The table below lists the elastic constant C44, elastic constant C12 and Young's modulus of 10 crystals that contain lithium, all calculated with rigid-ion Morse in LAMMPS.

| crystal | structure | C44 (GPa) | C12 (GPa) | Young's modulus (GPa) |
|---|---|---|---|---|
| LiAlO2 | R-3m | 77 | 146.62 | 268.6 |
| Li8GeO6 | R-3 | 57 | 129.96 | 113.1 |
| LiAlSn2O6 | R3 | 57 | 118.54 | 190.9 |
| LiAlO2 | P4_12_12 | 53 | 117.48 | 61.8 |
| Li8SnO6 | P6_3cm | 26 | 100.70 | 59.8 |
| Sr2Li2Mg2O5 | P-3m1 | 66 | 92.42 | 123.1 |
| LiScO2 | P4_12_12 | 20 | 74.86 | 48.4 |
| CaLi2SiO4 | P3_121 | 56 | 72.28 | 94.3 |
| Li2ZrSiO5 | P4/nmm | 77 | 68.53 | 242.3 |
| BaLi2O2 | I4_1/amd | 14 | 7.18 | 52.0 |

Of all the crystals in the table, LiAlO2 (R-3m) has the highest Young's modulus at 268.6 GPa, while LiScO2 has the lowest Young's modulus at 48.4 GPa. On the whole, crystals with a higher Young's modulus also have a higher elastic constant C44, though not every pair follows this. Not all crystals follow this pattern. The Young's modulus is higher for LiAlSn2O6 (190.9 GPa) than for Sr2Li2Mg2O5 (123.1 GPa), whereas the elastic constant C44 of LiAlSn2O6 (57 GPa) is lower than that of Sr2Li2Mg2O5 (66 GPa).